Calculated Young's modulus, mean nearest-neighbour distance, density and Debye temperature for crystals of space group Pm-3m

Each row is one of 14 crystals of space group Pm-3m, with its calculated Young's modulus, mean nearest-neighbour distance, density and Debye temperature. The method was PET-OMat-S, and the program was UPET.

```
crystal	Young's modulus (GPa)	mean nearest-neighbour distance (Å)	density (g/cm³)	elastic Debye temperature (K)
Ca3SeC	98.46	2.680	2.89	432
Sc3AlC	189.51	2.442	3.14	629
Mg3InC	89.86	2.436	3.64	394
Mn4P	46.96	2.380	4.90	245
Ti4CN3	428.71	2.136	5.23	891
NiRu3Si8	137.54	2.398	5.48	415
La4SeS3	80.00	2.969	5.80	256
La3LuS4	78.19	2.887	6.21	251
Zn4TeSe3	71.37	2.748	6.26	255
Zr3VC4	391.52	2.297	6.38	721
SbO	98.30	2.334	6.75	303
Fe4N	93.77	2.048	7.29	328
CoNi3H4	160.57	1.855	7.77	496
Fe3PdN	109.09	2.096	8.24	324
```

The Debye temperature of Ti4CN3 is the highest here, at 891 K. That of Mn4P is the lowest, at 245 K. Crystals with a higher Debye temperature tend to have a higher Young's modulus. One exception is Mg3InC. Its Debye temperature is higher than that of SbO, 394 K against 303 K. Yet its Young's modulus is lower, 89.86 GPa against 98.30 GPa. Averaged over the 5 crystals that contain carbon, the Debye temperature is 613 K. Over all other crystals it is 319 K.